Computed band gap, transverse speed of sound and maximum zone-centre phonon frequency without LO shift: crystals that contain antimony

Each row of the table below is one of 10 crystals that contain antimony. The columns give the band gap, transverse speed of sound and maximum zone-centre phonon frequency without LO shift, which we calculated with AM05 in SIESTA 5.4.2.

\begin{tabular}{lrrrr}
\hline
crystal & structure & band gap (eV) & transverse speed of sound (km/s) & max. phonon at Γ, no LO shift (cm⁻¹) \\
\hline
InCu2Sb & P-6m2 & 0.000 & 1.95 & 244.76 \\
LiLaCdSb2 & Pmmm & 0.000 & 2.04 & 382.48 \\
Ta2SbPS2 & Cm & 0.000 & 2.18 & 393.11 \\
Ga2InSb3 & Imm2 & 0.000 & 2.24 & 217.44 \\
GaCu6Sb & Pmm2 & 0.000 & 2.36 & 243.34 \\
NiSb & NiAs type & 0.000 & 2.51 & 288.41 \\
Ga2SbP & P-4m2 & 0.169 & 2.82 & 324.50 \\
Al2SbP & P-4m2 & 0.621 & 3.27 & 388.09 \\
Li2TaSbO6 & R-3 & 2.672 & 3.93 & 822.48 \\
K2TaSbO6 & Fm-3m & 1.908 & 4.44 & 855.49 \\
\hline
\end{tabular}

As a rule, a larger band gap went along with a higher transverse speed of sound in this table. The rule was a tendency, and it had exceptions. Not all crystals followed this. Compared with K2TaSbO6, Li2TaSbO6 had a larger band gap, 2.672 eV against 1.908 eV, and still a lower transverse speed of sound, 3.93 km/s against 4.44 km/s. Whether all of these crystals can be made was not something these calculations revealed. Some of them are found only on paper.